Calculated mean nearest-neighbour distance and surface energy of films that contain ruthenium

Calculated values of the mean nearest-neighbour distance and surface energy are reported here for 16 films that contain ruthenium. All calculations used MACE-MPA-0 as implemented in MACE 0.3.16.

```
crystal          crystal structure    film  mean nearest-neighbour distance (Å)  surface energy (J/m²)
IrRu(001)                     Pmmn  19.0 Å                                2.653                  3.543
CoIrRu(100)                   Imm2   4.0 Å                                2.501                  2.663
RhRu(11-20)                   R-3m   5.4 Å                                2.585                  2.624
NiRu(11-20)                   R-3m   5.2 Å                                2.476                  2.481
CoNiRu(010)                 P2_1/m   5.1 Å                                2.422                  2.480
Pt3Ru2(10-11)                 R-3m   9.4 Å                                2.655                  2.306
AlRu(110)                CsCl type   4.2 Å                                2.585                  2.306
NbAlRu2(110)               Heusler   4.3 Å                                2.610                  2.283
TaRu(11-20)                   R-3m   7.3 Å                                2.623                  2.278
TiCuRuW(110)                  P4mm   8.8 Å                                2.551                  1.838
CoRuSiGe(100)                 P2_1   4.6 Å                                2.378                  1.745
RuO2(001)                   rutile   6.2 Å                                1.895                  1.599
V3Co2RuSi3(100)               Imm2   3.9 Å                                2.237                  1.535
IrRuO4(100)                P-42_1m   4.5 Å                                1.922                  1.528
NiRuSi4(11-20)                R-3m   3.9 Å                                2.340                  1.278
RuBiO3(11-20)                  R3c   8.7 Å                                2.069                  0.839
```

The surface energy ranges from 0.839 J/m² for RuBiO3(11-20) to 3.543 J/m² for IrRu(001). A larger mean nearest-neighbour distance is, for the most part, accompanied by a higher surface energy. The tendency does not hold for TaRu(11-20) compared with CoIrRu(100). Although the mean nearest-neighbour distance of TaRu(11-20) is larger, 2.623 Å as opposed to 2.501 Å, its surface energy of 2.278 J/m² is lower than the 2.663 J/m² of CoIrRu(100). A further exception concerns NbAlRu2(110) and NiRu(11-20). NbAlRu2(110) has the larger mean nearest-neighbour distance (2.610 Å against 2.476 Å), yet its surface energy (2.283 J/m²) is lower than that of NiRu(11-20) (2.481 J/m²).